### Comparing density and maximum zone-centre phonon frequency without LO shift across crystals of space group R3m

To get a feel for how such data can be read, we start from a table of 13 crystals of space group R3m. Their density and maximum zone-centre phonon frequency without LO shift were calculated with PET-OMAD-S in UPET. One column needs no calculation at all: the mean atomic mass comes straight from the formula of each crystal.

```
crystal       density (g/cm³)  max. phonon at Γ, no LO shift (cm⁻¹)  mean atomic mass (u)
SiPb9                    8.06                                253.88                   189
GaIn4Sb3As2              5.63                                210.08                   104
Ga2In5As7                5.50                                249.55                    88
MgZnO2                   4.26                                535.38                    30
ZnCdAsI                  5.18                                258.49                    95
Hg4Te3Se                 7.91                                159.76                   158
NbVBC                    6.69                                699.21                    42
Al4In3Sb4As3             4.82                                348.72                    83
Ge2SnN4                  6.86                                840.40                    46
AlSbPN                   4.89                                646.48                    48
SnPb4Te4Se               8.00                                137.46                   154
SnPb4TeSe4               7.98                                150.45                   139
ScGaAsP                  3.80                                336.21                    55
```

The mean atomic mass and the maximum zone-centre phonon frequency without LO shift generally move in opposite directions here: where the mean atomic mass is higher, the maximum zone-centre phonon frequency without LO shift is usually lower. We should not expect the rule to hold for every pair. For SiPb9 and SnPb4TeSe4, the mean atomic mass values are 189 u and 139 u, so SiPb9 has the higher one, but the maximum zone-centre phonon frequency without LO shift values are 253.88 cm⁻¹ and 150.45 cm⁻¹, and the maximum zone-centre phonon frequency without LO shift of SiPb9 is higher. We see the same kind of exception when we compare Ge2SnN4 with MgZnO2. The mean atomic mass of Ge2SnN4 is higher, 46 u rather than 30 u, but its maximum zone-centre phonon frequency without LO shift is higher, with 840.40 cm⁻¹ for Ge2SnN4 and 535.38 cm⁻¹ for MgZnO2. Averaged over the 3 crystals that contain selenium, the maximum zone-centre phonon frequency without LO shift is 149.22 cm⁻¹. For all the other crystals, the average is 437.84 cm⁻¹. We should add that calculations alone do not show whether all of these crystals can be made. Several of them are so far purely theoretical.